## Fermi velocity and c-axis Drude plasma energy in a set of crystals of space group P6/mmm

Here we have calculated the Fermi velocity and c-axis Drude plasma energy for 13 crystals of space group P6/mmm, using PBE as the method and Quantum ESPRESSO as the program, and collected the results in a table.

```
crystal,mean Fermi velocity (×10⁵ m/s),c-axis Drude plasma energy (eV)
Al,14.145,11.911
TaB2,8.457,9.306
NbB2,8.117,8.648
TlBi2,10.143,8.260
HgBi2,9.584,8.122
AlP2,11.296,8.104
MgB2,8.296,6.703
ZrAl2,6.214,6.595
VB2,4.836,6.552
CrB2,2.993,6.320
YB2,6.040,4.767
BaAu2,7.086,3.166
BaLi2,4.393,2.813
```

Of all the crystals listed, Al has the highest c-axis Drude plasma energy (11.911 eV) and BaLi2 the lowest (2.813 eV). The Fermi velocity and the c-axis Drude plasma energy generally go up together here: where the Fermi velocity is higher, the c-axis Drude plasma energy is usually higher too. Not every pair follows the trend, however. AlP2 has a higher Fermi velocity than TaB2, with 11.296 ×10⁵ m/s compared with 8.457 ×10⁵ m/s, but its c-axis Drude plasma energy of 8.104 eV is lower than the 9.306 eV of TaB2. Likewise, BaAu2 and VB2 do not follow the pattern. With 7.086 ×10⁵ m/s, BaAu2 has the higher Fermi velocity, compared with 4.836 ×10⁵ m/s for VB2, and yet the c-axis Drude plasma energy of BaAu2, which is 3.166 eV, is lower than that of VB2, which is 6.552 eV.